### Table of crystals of the CdI2 type with Fermi velocity, lattice parameter a and density of states near the Fermi level

The numbers below are calculated, not measured: Fermi velocity, lattice parameter a and density of states near the Fermi level for 10 crystals of the CdI2 type, obtained with rev-vdW-DF2 in Quantum ESPRESSO.

| crystal | mean Fermi velocity (×10⁵ m/s) | a (Å) | DOS within 0.2 eV of the Fermi level (states/eV per atom) |
|---|---|---|---|
| PdSe2 | 5.6 | 3.782 | 0.421 |
| TiS2 | 2.9 | 3.390 | 0.167 |
| TiTe2 | 4.2 | 3.762 | 0.490 |
| IrTe2 | 5.6 | 3.976 | 0.616 |
| TaSe2 | 5.2 | 3.471 | 0.520 |
| WSe2 | 4.1 | 3.291 | 0.364 |
| VSe2 | 3.0 | 3.316 | 0.800 |
| TiSe2 | 3.8 | 3.524 | 0.305 |
| Cu2Au | 10.6 | 2.766 | 0.298 |
| Se2C | 5.8 | 3.091 | 0.612 |

The lattice parameter a ranges from 2.766 Å for Cu2Au up to 3.976 Å for IrTe2. Sorting by density of states near the Fermi level doesn't put the lattice parameter a values in any recognisable order for this table.